Calculations with LAK in VASP provided the volume per atom, band gap and formation energy of the 10 crystals that contain boron in the table. Mean atomic masses were computed from the formula of each crystal and are not results of the calculations.

```
crystal,structure,mean atomic mass (u),volume per atom (Å³),band gap (eV),formation energy (eV/atom)
Zr2AlB6,R-3m,30.5,9.9,0.000,-0.6252
ZrHfB2,P4/mmm,72.8,14.7,0.000,-0.3830
In3BN4,P3m1,51.4,13.8,0.512,0.0555
AlBSbP,P3m1,47.6,20.0,1.181,-0.1487
BAs,wurtzite,42.9,14.1,1.699,-0.0776
Y3Al2BN6,P3m1,34.6,13.9,2.144,-1.0411
BaSnB2O6,R-3,37.4,13.1,4.663,-2.6958
MgSnB2O6,R-3,26.1,9.7,4.846,-2.5972
CaSnB2O6,R-3,27.6,11.1,4.850,-2.7145
BN,wurtzite,12.4,6.0,6.261,-1.2581
```

The band gap tends to decrease as the formation energy increases: crystals whose formation energy is higher mostly have a smaller band gap. An exception is BAs: its formation energy is higher than that of Zr2AlB6 (-0.0776 eV/atom against -0.6252 eV/atom), yet its band gap is larger (1.699 eV against 0.000 eV). The highest formation energy in the table is found for In3BN4, with 0.0555 eV/atom. The lowest formation energy is that of CaSnB2O6, with -2.7145 eV/atom.